### Values of effective electron mass, band gap and volume per atom calculated for crystals that contain bromine

The table lists the effective electron mass, band gap and volume per atom of 11 crystals that contain bromine, calculated with PBEsol in GPAW.

```
crystal               structure  electron mass (mₑ)  band gap (eV)  volume per atom (Å³)
TlPbBr3                    R-3c               0.694           2.19                 36.39
CsGeBr3        cubic perovskite               0.072           0.31                 32.60
K3SiBr7                  P4/mbm               0.835           1.77                 31.86
Rb2Ge2I3Br3                  Cm               0.102           0.44                 36.99
Rb4HfPtBr12               P-3m1               0.837           1.38                 33.28
K2AgSbBr6                 Fm-3m               0.263           0.58                 33.35
Sr4IBr7                      Cm               0.332           3.97                 37.91
K2SnBr6                   Fm-3m               0.281           1.04                 32.33
Rb3Ge3I6BrCl2                Cm               0.094           0.47                 36.26
Li2CuBr3                  P-3m1               0.295           1.99                 19.49
KInBr2                    P-3m1               0.370           2.44                 34.85
```

The smallest band gap, 0.31 eV, belongs to CsGeBr3, and the largest, 3.97 eV, to Sr4IBr7. Ordered by effective electron mass, the crystals fall roughly into the same order of band gap. One departure from this trend concerns Rb4HfPtBr12 and Sr4IBr7. Although the effective electron mass of Rb4HfPtBr12 is larger (0.837 mₑ versus 0.332 mₑ), its band gap is smaller (1.38 eV versus 3.97 eV). The 3 crystals that contain germanium have a mean band gap of 0.41 eV, the others one of 1.92 eV. Band gaps from PBEsol usually lie below experiment. The calculations leave open whether each of these crystals can be made, and several exist only as theoretical structures.